Computed density and minimum direct gap of crystals of four elements

Calculations with the unnamed plane-wave code at the r2SCAN level supply the density and minimum direct gap of the 12 crystals of four elements assembled in the table.

| crystal | structure | density (g/cm³) | minimum direct gap (eV) |
|---|---|---|---|
| ZrTiCo2Bi2 | P-4m2 | 9.91 | 1.1 |
| SrHf2PbO6 | I-42m | 9.00 | 4.0 |
| SrCaHf2O6 | Fm-3m | 6.99 | 4.3 |
| Ba2NbBiO6 | Amm2 | 6.60 | 1.1 |
| ZnCd3Hg2Te6 | P3m1 | 6.34 | 0.5 |
| K2TaNbO6 | P4/mmm | 5.84 | 2.4 |
| TaNbAs2O10 | Pm | 5.56 | 1.1 |
| ScZn4InO7 | P6_3/mmc | 5.53 | 1.8 |
| Zn4CdTeSe4 | R3m | 5.44 | 0.2 |
| Li2NbVO6 | P4/m | 4.05 | 1.2 |
| Mg2TiSnO6 | Pmm2 | 3.93 | 3.0 |
| ScGaN2O8 | P-4 | 3.13 | 4.5 |

At one end of the range of minimum direct gaps stands ScGaN2O8 with 4.5 eV, at the other Zn4CdTeSe4 with 0.2 eV. The minimum direct gaps do not follow the densities in any recognisable way across these crystals. Averaged over the 9 crystals that contain oxygen, the minimum direct gap is 2.6 eV, while the other crystals average 0.6 eV.